### Elastic constant C11, elastic constant C44, elastic constant C33 and bulk modulus of crystals of space group R-3m that contain copper

The table lists the elastic constant C11, elastic constant C44, elastic constant C33 and bulk modulus of 10 crystals of space group R-3m that contain copper. All values were calculated with PET-MAD-S 1.6 in UPET.

```
crystal,C11 (GPa),C44 (GPa),C33 (GPa),bulk modulus (GPa)
InCuTe2,77.8,26.63,100,57
InCuSn,89.1,24.16,84,63
AlCuTe2,102.9,13.12,102,63
Y4Zn2CuIr,122.4,33.00,129,74
CuAu6,159.0,21.39,161,123
Al4CuPt,168.5,47.04,193,107
Zn2Cu3,175.2,10.09,178,110
ZnCu6,212.2,43.82,232,128
CuScO2,215.0,23.48,412,145
GaCuO2,252.2,36.04,505,168
```

GaCuO2 has the highest bulk modulus here, 168 GPa. InCuTe2 has the lowest, 57 GPa. A higher elastic constant C11 usually means a higher bulk modulus in this table. The link is a tendency, not an exact one. Al4CuPt and CuAu6 do not fit the tendency. Al4CuPt has a higher elastic constant C11 (168.5 GPa, against 159.0 GPa for CuAu6). Its bulk modulus is lower all the same (107 GPa, against 123 GPa).